Volume per atom and density, calculated with HISS in the unnamed plane-wave code, for 9 crystals of space group Cmmm. Values are below. The mean atomic mass column comes from the formula, not from the calculations.

```
crystal       mean atomic mass (u)  volume per atom (Å³)  density (g/cm³)
Al7Ru                        36.24                14.894             4.04
Al7Ag                        37.09                16.378             3.76
Ta2O5                        63.13                13.589             7.71
Ta2S5                        74.60                24.731             5.01
Hf4C3O                       95.75                12.218            13.01
Mn3Cd2Re3Ge4                103.23                17.966             9.54
Ta2Se5                      108.11                28.590             6.28
ZrHf2N                      115.55                17.659            10.87
MnCd2Re5Ge4                 125.11                17.804            11.67
```

Density runs from 3.76 g/cm³ for Al7Ag up to 13.01 g/cm³ for Hf4C3O. Mean atomic mass and density tend to rise together here. There are exceptions. One case that does not fit: Ta2Se5 against Hf4C3O. The mean atomic mass of Ta2Se5 is higher (108.11 u against 95.75 u). Its density is lower (6.28 g/cm³ against 13.01 g/cm³). Density of Ta2Se5 is lower than that of Hf4C3O. This is despite its heavier atoms. The reason is the volume per atom: 28.590 Å³ for Ta2Se5, 12.218 Å³ for Hf4C3O. Density is mean atomic mass divided by that volume.